## Values of electron affinity and band gap for films that contain fluorine

This table lists the electron affinity and band gap of 14 films that contain fluorine, calculated with LDA in GPAW. Before these calculations, all structures had been relaxed with PBE.

\begin{tabular}{lrrrr}
\hline
crystal & crystal structure & film & electron affinity (eV) & band gap (eV) \\
\hline
LiAgF2(100) & Pmn2\_1 & 9.4 Å & 5.3 & 1.0 \\
BaClF(100) & P4/nmm & 8.9 Å & 1.5 & 5.1 \\
SrCa2F6(110) & – & 10 Å, F at the surface & 1.9 & 6.4 \\
CsKY2F8(11-20) & – & 8 Å, Cs at the surface & 1.4 & 6.3 \\
RbAlF4(100) & P4/mbm & 10.4 Å & 1.9 & 5.6 \\
SrPbF4(11-20) & R-3m & 8.4 Å & 2.0 & 4.7 \\
PbF2(111) & fluorite & 10.4 Å & 2.8 & 3.9 \\
YTeF(100) & P4/nmm & 8.1 Å & 3.9 & 1.3 \\
Al4As3F3(010) & Cm & 7.9 Å & 4.0 & 1.8 \\
SrCa2Br2F4(110) & – & 10 Å, Br at the surface & 3.9 & 3.9 \\
KYF4(11-20) & – & 8 Å, K at the surface & 1.7 & 6.3 \\
NaInF4(11-20) & R-3m & 5.8 Å & 5.0 & 4.3 \\
KAlF4(100) & I-4m2 & 7.3 Å & 3.2 & 6.2 \\
SnF2(001) & P4\_12\_12 & 6.3 Å & 2.9 & 2.7 \\
\hline
\end{tabular}

In most cases, the crystals with a larger band gap show a smaller electron affinity. Not every pair fits. The band gap of NaInF4(11-20) is larger than that of SnF2(001) (4.3 eV against 2.7 eV), and still the electron affinity of NaInF4(11-20) is larger (5.0 eV against 2.9 eV).

KAlF4(100) breaks the pattern too when set against SrPbF4(11-20). Its band gap is larger (6.2 eV compared with 4.7 eV), but the electron affinity of KAlF4(100) (3.2 eV) is larger than that of SrPbF4(11-20) (2.0 eV). The largest electron affinity in the table belongs to LiAgF2(100), at 5.3 eV, and the smallest electron affinity belongs to CsKY2F8(11-20), at 1.4 eV.